The table below lists the density of states near the Fermi level and work function of 11 films that contain indium. All values were calculated with LDA in GPAW 26.7.0. Structural relaxation was done beforehand with PBEsol.

```
crystal          crystal structure                     film  DOS within 0.2 eV of the Fermi level (states/eV per atom)  work function (eV)
Li5In4(0001)                 P-3m1                    8.8 Å                                                        0.3                3.07
Sc2In(10-10)              P6_3/mmc                    8.6 Å                                                        1.0                3.90
AlInPt2(110)                     –   9 Å, In at the surface                                                        0.5                4.31
Zn2Al16In3(100)                  –  14 Å, Zn at the surface                                                        0.4                4.36
InSb(100)                    I-4m2                    5.8 Å                                                        0.4                4.53
In3Ag2(110)                      –  13 Å, Ag at the surface                                                        0.4                4.56
InTe(110)                        –  13 Å, In at the surface                                                        0.5                4.60
In2AsP(11-20)                 R-3m                    9.8 Å                                                        0.6                4.71
GaIn2Te3(110)                    –  13 Å, Ga at the surface                                                        0.5                4.74
Zn2InCdPt4(110)                  –   8 Å, In at the surface                                                        0.5                4.90
InAu3(100)                       –   7 Å, Au at the surface                                                        0.4                5.03
```

We see no clear trend connecting the work function to the density of states near the Fermi level here. Of all the crystals listed, InAu3(100) has the largest work function, at 5.03 eV. The smallest value belongs to Li5In4(0001), at 3.07 eV.